This table collects calculated mean nearest-neighbour distance, band gap and density for 10 crystals of space group P4/nmm. The calculations used LDA and were carried out in GPAW. The mean atomic mass is not a calculated result but follows directly from the formula.

```
crystal  mean atomic mass (u)  mean nearest-neighbour distance (Å)  band gap (eV)  density (g/cm³)
ScFeAsO                    48                                2.168          0.000             6.14
ScInN2                     47                                2.206          0.269             6.77
CuBiSeO                    92                                2.378          0.265             9.33
BiBrO                     102                                2.577          1.997             8.54
TaMo                      138                                2.725          0.000            14.39
BaCdSbF                    98                                2.750          0.159             6.75
TaAg                      144                                2.752          0.000            14.29
BaClF                      64                                2.773          5.077             4.88
BaIF                       94                                2.930          3.660             5.85
InBi                      162                                3.066          0.000             9.48
```

Of the crystals listed, 3 contain barium. Their mean band gap is 2.965 eV, while the others average 0.362 eV. The density mostly decreases as the band gap increases, with some exceptions. One exception is CuBiSeO compared with ScFeAsO. Its band gap of 0.265 eV exceeds the 0.000 eV of ScFeAsO, while its density of 9.33 g/cm³ is higher than the 6.14 g/cm³ of ScFeAsO.